With PBEsol in VASP, the volume per atom, band gap and formation energy were calculated for 11 crystals that contain oxygen. The results are listed in the table.

| crystal | volume per atom (Å³) | band gap (eV) | formation energy (eV/atom) |
|---|---|---|---|
| Al3BiO6 (C2) | 13.8 | 3.50 | -2.5171 |
| La3TaO7 (Cmcm) | 14.7 | 3.38 | -3.4682 |
| KTi2BiO6 (Amm2) | 12.2 | 2.44 | -2.5516 |
| Ba2Sr2CaO5 (Cm) | 17.8 | 2.31 | -2.7487 |
| AgIO3 (P6_3) | 16.1 | 2.01 | -0.3640 |
| Ba2Ga2HgO6 (R-3m) | 17.0 | 0.63 | -1.7744 |
| Zr2HfNbO8 (P2/m) | 10.6 | 0.00 | -3.2639 |
| MgTiPtO4 (Imma) | 11.9 | 0.00 | -2.0638 |
| MgCuO2 (I4_1/amd) | 9.5 | 0.00 | -1.6621 |
| LiWO3 (cubic perovskite) | 11.6 | 0.00 | -2.1305 |
| FeCoPb2O6 (Fm-3m) | 11.0 | 0.00 | -1.0923 |

- When the crystals are compared, a larger band gap is usually matched by a larger volume per atom.
- Al3BiO6 is an exception. Its band gap is larger than that of Ba2Sr2CaO5 (3.50 eV against 2.31 eV). Yet its volume per atom, 13.8 Å³, is smaller than that of Ba2Sr2CaO5, 17.8 Å³.
- At the top of the range in volume per atom stands Ba2Sr2CaO5, with 17.8 Å³. At the bottom stands MgCuO2, with 9.5 Å³.